The following values of density of states near the Fermi level, volume per atom and formation energy were calculated for 10 crystals of space group R3m that contain selenium with LDA, using CP2K 2026.2.

```
crystal	DOS within 0.2 eV of the Fermi level (states/eV per atom)	volume per atom (Å³)	formation energy (eV/atom)
Mn4PbTe4Se	0.52	30.439	0.0661
GeBiSbSe4	0.35	23.791	-0.0674
SnBiSbSe4	0.32	25.352	-0.1275
Hg4SnTe4Se	0.39	26.395	-0.1374
GaSbTe2Se	0.18	26.735	-0.2021
Al2TeSe2	0.20	22.576	-0.6465
YAsTeSe	0.37	25.838	-0.6683
YSbTeSe	0.48	28.023	-0.6796
YBiTeSe	0.52	28.823	-0.7091
ZrSeS	0.21	22.101	-1.4154
```

The density of states near the Fermi level and the volume per atom generally rise together across the table. The tendency does not hold for GeBiSbSe4 and GaSbTe2Se. The density of states near the Fermi level of GeBiSbSe4 is higher, 0.35 states/eV per atom against 0.18 states/eV per atom, but its volume per atom, 23.791 Å³, is smaller than that of GaSbTe2Se, 26.735 Å³. In the series YAsTeSe 0.37 states/eV per atom, YSbTeSe 0.48 states/eV per atom, YBiTeSe 0.52 states/eV per atom, one element is replaced by the next one down its group, and the density of states near the Fermi level rises at each step.